**Gap between filled and empty levels and maximum atomic spin moment of point defects in crystals that contain selenium**

Collected here are 13 point defects in crystals that contain selenium together with their gap between filled and empty levels and maximum atomic spin moment, as calculated in the unnamed plane-wave code with r2SCAN+D3(BJ). Before these calculations, the structures were relaxed with r2SCAN, which is not the method used for the values themselves.

```
crystal	crystal structure	defect	gap between filled and empty levels (eV)	max. spin moment of an atom (μB)
MgSe	rock salt	Sb-doped, cell of 54 atoms	0.00	0.323
InCuSe2	I-42d	Ru-doped, cell of 32 atoms	0.00	0.860
Zn4SeS3	P-43m	Ga-doped, cell of 32 atoms	0.00	0.202
In4SeS5	C2	Cd-doped, cell of 40 atoms	0.00	0.136
Zn5Be2Se3S4	R3m	Zn interstitial, cell of 57 atoms	0.13	0.000
CdSe	wurtzite	C-doped, cell of 36 atoms	0.22	0.967
Mg6Se5S	C2/m	Sb-doped, cell of 48 atoms	0.23	0.346
Ga2SeS2	I4_1md	Sn-doped, cell of 30 atoms	0.52	0.223
GeSnSeS3	P1	Br-doped, cell of 36 atoms	0.63	0.158
Zn4CdTe4Se	Imm2	Sb-doped, cell of 50 atoms	0.66	0.336
Mg2ZnSe2S	I-4m2	20% As	0.71	0.332
VSeO4	P2_1/c	O vacancy (next to 1 Se and 2 V), cell of 47 atoms	0.89	0.717
CaSeO4	I4_1/a	F-doped, cell of 24 atoms	1.03	0.171
```

For these crystals, there is no evident connection between the maximum atomic spin moment and the gap between filled and empty levels. The largest maximum atomic spin moment belongs to C-doped CdSe (0.967 μB) and the smallest to the Zn interstitial in Zn5Be2Se3S4 (0.000 μB). Averaged over the 7 crystals that contain sulfur, the maximum atomic spin moment comes to 0.200 μB. For the remaining crystals the mean is 0.562 μB.